### Arsenic vacancies: maximum gap near the Fermi level, maximum shift of a host atom and outward shift of the neighbours

The table lists maximum gap near the Fermi level, maximum shift of a host atom and outward shift of the neighbours for 12 arsenic vacancies, calculated with PBEsol in VASP.

| crystal | crystal structure | defect | max. gap near the Fermi level (eV) | max. shift of a host atom (Å) | mean outward shift of neighbours (Å) |
|---|---|---|---|---|---|
| AlAs | zinc blende | As vacancy, cell of 31 atoms | 1.03 | 0.260 | −0.26 |
| Al5As2P3 | R3m | As vacancy (site 2 of 2), cell of 29 atoms | 0.63 | 0.364 | −0.31 |
| Al4GaAs2P3 | R3m | As vacancy (next to 1 Al and 3 Ga), cell of 29 atoms | 0.39 | 0.368 | −0.30 |
| Ga2AsP | P3m1 | As vacancy, cell of 35 atoms | 0.22 | 0.436 | −0.23 |
| In5As2P3 | R3m | As vacancy (site 2 of 2), cell of 29 atoms | 0.26 | 0.437 | −0.31 |
| Al5GaAs2P4 | Cm | As vacancy (next to 2 Al and 2 Ga), cell of 35 atoms | 0.62 | 0.441 | −0.28 |
| GaInAsP | I2_12_12_1 | As vacancy, cell of 31 atoms | 0.31 | 0.453 | −0.23 |
| GaIn2As2P | Imm2 | As vacancy (next to 2 Ga and 2 In), cell of 29 atoms | 0.77 | 0.602 | −0.15 |
| Al4SbAs2P | I-4 | As vacancy (site 1 of 2), cell of 31 atoms | 0.21 | 0.815 | −0.14 |
| GaInAs2 | R3m | As vacancy (next to 3 Ga and 1 In), cell of 27 atoms | 0.32 | 1.062 | −0.15 |
| AlInAs2 | R3m | As vacancy (next to 3 Al and 1 In), cell of 27 atoms | 0.35 | 1.080 | −0.18 |
| Al5In2As7 | I-4m2 | As vacancy (site 2 of 4), cell of 27 atoms | 0.27 | 1.133 | −0.18 |

A larger outward shift of the neighbours mostly goes with a larger maximum shift of a host atom in this table. Compared with the As vacancy in In5As2P3, the As vacancy in AlAs has a larger outward shift of the neighbours (−0.26 Å against −0.31 Å) but a smaller maximum shift of a host atom (0.260 Å against 0.437 Å), contrary to the tendency. The maximum shift of a host atom ranges from 0.260 Å for the As vacancy in AlAs to 1.133 Å for the As vacancy in Al5In2As7. Of the crystals listed, 8 contain phosphorus. Their mean maximum shift of a host atom is 0.489 Å, against 0.884 Å for the others.